**Calculated density, formation energy and mean nearest-neighbour distance for crystals of two elements**

Calculations with vdW-DF-cx in VASP 6.6.1 supplied the density, formation energy and mean nearest-neighbour distance for the 10 crystals of two elements listed here. The mean atomic mass is included for reference. It depends only on the formula and not on any calculation.

```
crystal           density (g/cm³)  formation energy (eV/atom)  mean atomic mass (u)  mean nearest-neighbour distance (Å)
SnC7 (P-43m)                5.191                        1.30                    25                                 1.71
CoRu (Cmmm)                10.712                        0.42                    80                                 2.51
BeTe (rock salt)            5.938                        0.06                    68                                 2.67
FeCo (Cmmm)                 8.707                        0.02                    57                                 2.42
In2Co (I4/mcm)              8.793                        0.00                    96                                 2.66
InN (wurtzite)              6.844                       −0.03                    64                                 2.16
In2Ir (I4/mcm)             11.813                       −0.14                   141                                 2.79
In2Rh (I4/mcm)              9.376                       −0.32                   111                                 2.76
In2Pt (I4/mcm)             11.588                       −0.39                   142                                 2.82
Na2Se3 (Cmc2_1)             3.899                       −0.67                    57                                 2.70
```

Crystals with a higher formation energy tend, on the whole, to have a smaller mean nearest-neighbour distance. The tendency does not hold everywhere. For BeTe, the formation energy is 0.06 eV/atom, above the −0.03 eV/atom of InN, but the mean nearest-neighbour distance of BeTe, 2.67 Å, is larger than that of InN, 2.16 Å. The sequence In2Co 0.00 eV/atom, In2Rh −0.32 eV/atom, In2Ir −0.14 eV/atom exchanges one element for the next one down its group, but the formation energy changes direction along the way. Among these crystals, SnC7 has the highest formation energy, at 1.30 eV/atom, and Na2Se3 the lowest, at −0.67 eV/atom.